### Computed density and formation energy for a set of crystals of space group Amm2 that contain germanium

We calculated the density and formation energy of 8 crystals of space group Amm2 that contain germanium with PBEsol, using SIESTA 5.4.2, and collect the results in the table below. Unlike the other columns, the mean atomic mass does not result from the calculations and is obtained from the formula alone.

```
crystal        density (g/cm³)  mean atomic mass (u)  formation energy (eV/atom)
AgAu2Ge                 13.877                 143.6                        0.03
Ta3CoPd2Ge3             12.672                 114.7                       -0.37
HfTiGe2                  9.007                  92.9                       -0.53
Zr3CoPd2Ge3              8.634                  84.8                       -0.85
Ti3CoPd2Ge3              7.927                  70.4                       -0.69
ZrTiGe2                  6.814                  71.1                       -0.60
ZnCdCu4Ge2Se8            5.606                  75.6                       -0.24
Mg4SiGe3                 3.722                  42.9                       -0.03
```

Of all entries, the density is highest for AgAu2Ge, at 13.877 g/cm³, and lowest for Mg4SiGe3, at 3.722 g/cm³. The density and the mean atomic mass are positively correlated: where the density is higher, the mean atomic mass is usually higher too. For Ti3CoPd2Ge3 and ZnCdCu4Ge2Se8 the trend is reversed: Ti3CoPd2Ge3 has the higher density of the two (7.927 g/cm³ against 5.606 g/cm³), while its mean atomic mass is lower (70.4 u against 75.6 u). ZnCdCu4Ge2Se8 has the heavier atoms, yet it is less dense than Ti3CoPd2Ge3. The reason is the volume per atom, 22.4 Å³ for ZnCdCu4Ge2Se8 and 14.7 Å³ for Ti3CoPd2Ge3, which rises by more than the mass does, and density is simply the mean atomic mass divided by this volume.